### Formation energy and mean nearest-neighbour distance computed for a set of crystals of three elements

For 9 crystals of three elements, the formation energy and mean nearest-neighbour distance were calculated with PET-OMat-S using UPET 0.3.1, and the results are given below.

\begin{tabular}{lrr}
\hline
crystal & formation energy (eV/atom) & mean nearest-neighbour distance (Å) \\
\hline
TaFe2B4 (Immm) & -0.495 & 1.942 \\
GeSnN2 (I-42d) & 0.276 & 2.059 \\
ZrTi3N4 (Cmmm) & -1.747 & 2.150 \\
AlCo6P4 (P-6m2) & -0.576 & 2.260 \\
Hf4CN3 (Pm-3m) & -1.644 & 2.282 \\
Ti2AlC (R3m) & -0.716 & 2.302 \\
Ti2Pb3S7 (I4/mmm) & -0.737 & 2.552 \\
In2Ni3Bi2 (C2/m) & -0.031 & 2.638 \\
Ca2PBr (R-3m) & -1.626 & 2.934 \\
\hline
\end{tabular}

In these results, mean nearest-neighbour distance and formation energy did not appear to be related in any clear way. Hf4CN3 and Ti2AlC had nearly the same mean nearest-neighbour distance (2.282 Å and 2.302 Å), but their formation energy differed clearly (−1.644 eV/atom against −0.716 eV/atom). At 0.276 eV/atom, GeSnN2 showed the highest formation energy of the table. ZrTi3N4 showed the lowest formation energy, at −1.747 eV/atom.